Formation energy and mean nearest-neighbour distance of crystals of space group P-6

We calculate the formation energy and mean nearest-neighbour distance of 10 crystals of space group P-6. We use PET-MAD-S 1.6 and run the calculations in UPET 0.3.1. The table below shows the results. The mean atomic mass is not a calculated result. It follows from the formula alone.

```
crystal     mean atomic mass (u)  formation energy (eV/atom)  mean nearest-neighbour distance (Å)
Si3Ge3N8                      30                      −0.744                               1.7607
Ta2NbV3N6                     58                      −1.247                               1.9708
Ge3Sn3P8                      59                       0.085                               2.3746
TaVN2                         65                      −1.256                               1.9742
Zr3V2Ru3Si                    79                      −0.435                               2.5889
Ta2NbN3                       83                      −1.298                               2.0734
Pd6Si2Ge                      85                      −0.644                               2.4941
Ca3Hg3As2P                   100                      −0.681                               2.9349
Pt6Si2Ge                     144                      −0.550                               2.4552
GaPt6SiGe                    149                      −0.528                               2.4803
```

The mean nearest-neighbour distance and the mean atomic mass tend to rise together. A larger mean nearest-neighbour distance usually goes with a higher mean atomic mass. Pt6Si2Ge has a mean nearest-neighbour distance of 2.4552 Å and a mean atomic mass of 144 u. Zr3V2Ru3Si has a larger mean nearest-neighbour distance, 2.5889 Å. Its mean atomic mass, 79 u, is nonetheless lower. This pair goes against the trend. Another exception comes from Ca3Hg3As2P and GaPt6SiGe. The mean nearest-neighbour distance of Ca3Hg3As2P is 2.9349 Å, and that of GaPt6SiGe is 2.4803 Å. So Ca3Hg3As2P has the larger mean nearest-neighbour distance. Still, its mean atomic mass of 100 u is lower than the 149 u of GaPt6SiGe.